Films that contain fluorine: computed band gap and mean nearest-neighbour distance

This table holds 7 films that contain fluorine. Its columns give the band gap and mean nearest-neighbour distance. All values came from PBEsol+D3 calculations in SIESTA.

```
crystal      crystal structure    film  band gap (eV)  mean nearest-neighbour distance (Å)
NaAsF6(001)              Fm-3m   8.1 Å          4.765                                 1.84
Li4NF(001)              I4_1/a   9.8 Å          1.273                                 1.90
MgF2(100)               rutile  11.7 Å          6.315                                 1.97
ZnF2(110)               rutile  13.6 Å          3.392                                 1.98
CaCdF4(100)               Pmmn   7.8 Å          3.926                                 2.27
Sn2IF3(110)               Cmcm   4.1 Å          2.898                                 2.32
BaIF(100)               P4/nmm  11.5 Å          4.145                                 2.88
```

We looked for a link between mean nearest-neighbour distance and band gap. The table showed none that was clear. The mean nearest-neighbour distance was almost equal for MgF2(100) (1.97 Å) and ZnF2(110) (1.98 Å). The band gap was not: 6.315 eV and 3.392 eV.